# Crystals of four elements: volume per atom and formation energy

Listed below are 11 crystals of four elements. Their volume per atom and formation energy were calculated in CP2K with LDA.

\begin{tabular}{lrrr}
\hline
crystal & structure & volume per atom (Å³) & formation energy (eV/atom) \\
\hline
Sn4TeSe3S4 & P3m1 & 23.72 & -0.352 \\
VInSi2O8 & I-4m2 & 9.89 & -2.452 \\
Al6As3P2N & P31m & 18.94 & -0.640 \\
Mg4SiSnO8 & F-43m & 10.17 & -2.679 \\
Ca2Mg4Te3S3 & C2/m & 23.07 & -1.355 \\
Ga5InSb3P3 & Cm & 24.35 & -0.193 \\
Y2ScAlN4 & R-3m & 11.71 & -1.948 \\
Y4Al4SiGe3 & Amm2 & 19.05 & -0.730 \\
Al2GaIn9N12 & P31m & 14.07 & -0.439 \\
Mg2SiGeAs4 & I-4 & 23.44 & -0.268 \\
GeBiSbS4 & I-4m2 & 22.75 & -0.241 \\
\hline
\end{tabular}

Ga5InSb3P3 has the highest formation energy (-0.193 eV/atom), and Mg4SiSnO8 has the lowest formation energy (-2.679 eV/atom). On the whole, the larger the volume per atom, the higher the formation energy.

Against the trend, Ca2Mg4Te3S3 has a larger volume per atom than Al2GaIn9N12, 23.07 Å³ against 14.07 Å³, while its formation energy of -1.355 eV/atom is lower than the -0.439 eV/atom of Al2GaIn9N12. Likewise, Sn4TeSe3S4 has a larger volume per atom than GeBiSbS4 (23.72 Å³ against 22.75 Å³) but a lower formation energy (-0.352 eV/atom against -0.241 eV/atom). Averaged over the 3 crystals that contain germanium, formation energy is -0.413 eV/atom. The remaining crystals average -1.257 eV/atom. The volume per atom of Ca2Mg4Te3S3 (23.07 Å³) is close to that of Mg2SiGeAs4 (23.44 Å³), while their formation energy differs clearly, -1.355 eV/atom against -0.268 eV/atom.